# Calculated band gap, mean nearest-neighbour distance and density of crystals that contain germanium

For 15 crystals that contain germanium, the following table gives the band gap, mean nearest-neighbour distance and density as calculated with LAK in VASP.

| crystal | structure | band gap (eV) | mean nearest-neighbour distance (Å) | density (g/cm³) |
|---|---|---|---|---|
| SiGeO4 | P2_1 | 5.01 | 1.63 | 2.99 |
| Ge3C5 | P-43m | 1.44 | 1.80 | 5.46 |
| Li8SiGeO8 | Amm2 | 5.38 | 1.82 | 2.80 |
| Si2GeSnO8 | Cmm2 | 3.50 | 1.82 | 5.58 |
| SiGeSn2O8 | C2/m | 2.41 | 1.87 | 6.19 |
| GeO2 | Pbcn | 2.96 | 1.88 | 6.25 |
| Zr2SiGeO8 | C2/m | 1.98 | 1.88 | 5.21 |
| ZnGe2O3 | C2/m | 2.39 | 2.00 | 5.07 |
| KSrGeO3F | P-6m2 | 3.00 | 2.04 | 3.27 |
| Ta2Ge2SnC | I-4m2 | 0.00 | 2.39 | 7.86 |
| Ni5GeAs | P4/mmm | 0.00 | 2.41 | 8.36 |
| Mo3Ge | Pm-3n | 0.00 | 2.57 | 9.59 |
| SiGe2Sn3 | Cm | 0.00 | 2.58 | 4.91 |
| GeSnSe4 | Cmmm | 0.00 | 2.60 | 5.18 |
| Ca3GeN | Pm-3m | 0.00 | 2.61 | 3.06 |

Where the band gap is larger, the mean nearest-neighbour distance is mostly smaller. KSrGeO3F and Ge3C5 go against this tendency: KSrGeO3F has the larger band gap (3.00 eV against 1.44 eV), yet its mean nearest-neighbour distance is larger (2.04 Å against 1.80 Å). Ca3GeN has the largest mean nearest-neighbour distance in the table, 2.61 Å, and SiGeO4 has the smallest, 1.63 Å. Whether every crystal in this list can be made remains open, since calculations like these do not address it. Some are known only on paper.